For each of 6 crystals of four elements the table gives c-axis Drude plasma energy, product of resistivity and mean free path and volume per atom from r2SCAN calculations run in the unnamed plane-wave code.

```
crystal   structure  c-axis Drude plasma energy (eV)  resistivity × mean free path (×10⁻¹⁶ Ω m²)  volume per atom (Å³)
Zr2Mo2CN      I-4m2                            2.140                                       14.95                 14.41
NbAlCuRh       P4mm                            4.021                                       10.30                 14.16
HfTi2C2N       I4mm                            5.308                                       12.90                 10.78
YNi2B2C      I4/mmm                            4.378                                        9.55                 10.74
TaMo2C2N      P-3m1                            4.239                                        7.99                 10.56
VWCN            R3m                            2.605                                        9.34                  9.77
```

No crystal in the table exceeds Zr2Mo2CN in volume per atom (14.41 Å³), and none falls below VWCN (9.77 Å³). A larger product of resistivity and mean free path generally goes with a larger volume per atom here, though not in every case. The tendency fails for HfTi2C2N compared with NbAlCuRh. Its product of resistivity and mean free path is larger (12.90 ×10⁻¹⁶ Ω m² against 10.30 ×10⁻¹⁶ Ω m²), but its volume per atom is smaller (10.78 Å³ against 14.16 Å³). Calculations of this kind do not show whether all of these crystals can be made. Some exist only on paper.